## Crystals of space group P2_1/m that contain chlorine and their calculated mean nearest-neighbour distance and lattice parameter b

The table below lists the mean nearest-neighbour distance and lattice parameter b of 9 crystals of space group P2_1/m that contain chlorine, calculated with PBE+D3(BJ) in VASP 6.6.1.

```json
[
  {"crystal": "ZnSeCl", "mean nearest-neighbour distance (Å)": 2.380, "b (Å)": 5.0978},
  {"crystal": "HgSCl", "mean nearest-neighbour distance (Å)": 2.369, "b (Å)": 4.7775},
  {"crystal": "CdSCl", "mean nearest-neighbour distance (Å)": 2.520, "b (Å)": 4.7232},
  {"crystal": "ZnSCl", "mean nearest-neighbour distance (Å)": 2.389, "b (Å)": 4.6208},
  {"crystal": "CdBiClO2", "mean nearest-neighbour distance (Å)": 2.260, "b (Å)": 4.1984},
  {"crystal": "BiSbSe2Cl2", "mean nearest-neighbour distance (Å)": 2.778, "b (Å)": 3.9789},
  {"crystal": "Bi2BrClO2", "mean nearest-neighbour distance (Å)": 2.588, "b (Å)": 3.9211},
  {"crystal": "CaMgCd2Cl8", "mean nearest-neighbour distance (Å)": 2.607, "b (Å)": 3.8459},
  {"crystal": "HfTiN2Cl2", "mean nearest-neighbour distance (Å)": 2.187, "b (Å)": 3.3739}
]
```

The lattice parameter b does not follow the mean nearest-neighbour distance in any recognisable pattern here. Along ZnSCl 2.389 Å, CdSCl 2.520 Å, HgSCl 2.369 Å, where a single element moves down its group, the mean nearest-neighbour distance goes up at some steps and down at others. Some of the crystals considered exist only on paper, and calculations of this type do not indicate which of them can be made.